### Gap between filled and empty levels and change in volume per atom of point defects in crystals that contain hafnium

The table covers 12 point defects in crystals that contain hafnium. Each row gives the gap between filled and empty levels and change in volume per atom as calculated with PBE in the unnamed plane-wave code.

| crystal | crystal structure | defect | gap between filled and empty levels (eV) | change in volume (%) |
|---|---|---|---|---|
| BaSrHf2O6 | Cmmm | 25% Fe | 0.0 | -3.87 |
| HfC | P6_3mc | N-doped, cell of 32 atoms | 0.0 | -0.73 |
| ZrHfSiGeO8 | I-4 | Nb-doped, cell of 48 atoms | 1.1 | -0.64 |
| Ba2ZrHfO6 | P4/mmm | Sr-doped, cell of 40 atoms | 3.3 | -0.49 |
| ZrHfSi2O8 | I-4m2 | Ta-doped, cell of 48 atoms | 0.6 | -0.20 |
| HfO2 | Pbca | 12.5% Zr | 3.9 | 0.21 |
| ZrHfGe2O8 | I-4 | Ga-doped, cell of 24 atoms | 0.0 | 0.88 |
| ZrHfTi2O8 | Pmm2 | N-doped, cell of 24 atoms | 0.3 | 0.97 |
| ZrHf3O8 | P2/m | F-doped, cell of 24 atoms | 0.2 | 1.37 |
| HfTi3O8 | Immm | 16.7% Nb | 0.0 | 1.76 |
| HfSi5N8 | Pm | Ce-doped, cell of 42 atoms | 1.5 | 3.54 |
| HfSiO4 | I4_1/amd | As-doped, cell of 36 atoms | 0.5 | 5.00 |

Sorting by change in volume per atom does not put the gap between filled and empty levels in any recognizable order. Of all entries, As-doped HfSiO4 has the largest change in volume per atom (5.00 %), while the change in volume per atom of BaSrHf2O6 with 25% Fe is smallest (-3.87 %).